## Crystals of space group Amm2: calculated band gaps

We calculated the band gaps of 7 crystals of space group Amm2 with r2SCAN0, using VASP 6.6.1, and collect the results in the table below. The structures entering the calculations were taken from an earlier relaxation with PBE. Unlike the other columns, the mean atomic mass does not result from the calculations and is obtained from the formula alone.

| crystal | mean atomic mass (u) | band gap (eV) |
|---|---|---|
| ZrTi3S6O2 | 38.27 | 1.7 |
| BaTiO3 | 46.64 | 4.9 |
| ScNbSn2O6 | 47.13 | 4.2 |
| MgTa2SnO8 | 52.74 | 4.7 |
| ScNbPb2O6 | 64.83 | 4.9 |
| In4AsP3 | 78.39 | 1.8 |
| Cs2AgAuI3Cl3 | 105.77 | 1.9 |

The band gap does not follow the mean atomic mass in any clear way across the table.